### Calculated density of states near the Fermi level and formation energy for crystals of space group P4/mmm

For 9 crystals of space group P4/mmm, the table reports the density of states near the Fermi level and formation energy. These are calculated values: VASP was used with SCAN throughout.

| crystal | DOS within 0.2 eV of the Fermi level (states/eV per atom) | formation energy (eV/atom) |
|---|---|---|
| Pt2WMo | 0.69 | -0.36 |
| Zr2Hf2O | 0.66 | -1.19 |
| TiAl5Ir | 0.42 | -0.65 |
| TiAl5Rh | 0.36 | -0.65 |
| AuPdSn4 | 0.34 | -0.27 |
| SiTeH2 | 0.32 | 0.29 |
| Li2InSb | 0.28 | -0.42 |
| SrAuO2 | 0.11 | -1.66 |
| GaH2F | 0.05 | -0.75 |

The highest density of states near the Fermi level in the table belongs to Pt2WMo, at 0.69 states/eV per atom. The lowest belongs to GaH2F, at 0.05 states/eV per atom. In this table, the formation energy and the density of states near the Fermi level show no clear relation to each other.